Crystals of space group P6_3mc: calculated band gaps

We calculated the band gaps of 8 crystals of space group P6_3mc with r2SCAN in VASP. The table gives the values. The crystal structures had been relaxed beforehand with PBE+D3(BJ). The mean atomic mass in the table was not a result of the calculations but followed from the formula of each crystal.

```
crystal	mean atomic mass (u)	band gap (eV)
BiTeCl	124.01	1.47
WTeS	114.50	0.60
MoTeS	85.20	0.46
HfSeS	96.51	0.16
NbPC2	36.98	0.00
NbSbC2	59.67	0.00
ZrSeS	67.42	0.00
TiSeS	52.97	0.00
```

- Averaged over the 3 crystals that contain tellurium, the band gap was 0.84 eV. For the other crystals, the mean was 0.03 eV.
- The band gap and the mean atomic mass mostly rose together: crystals with a larger band gap generally showed a higher mean atomic mass.
- Comparing MoTeS with HfSeS went against the tendency: the band gap of MoTeS was larger (0.46 eV against 0.16 eV), yet its mean atomic mass was lower (85.20 u against 96.51 u).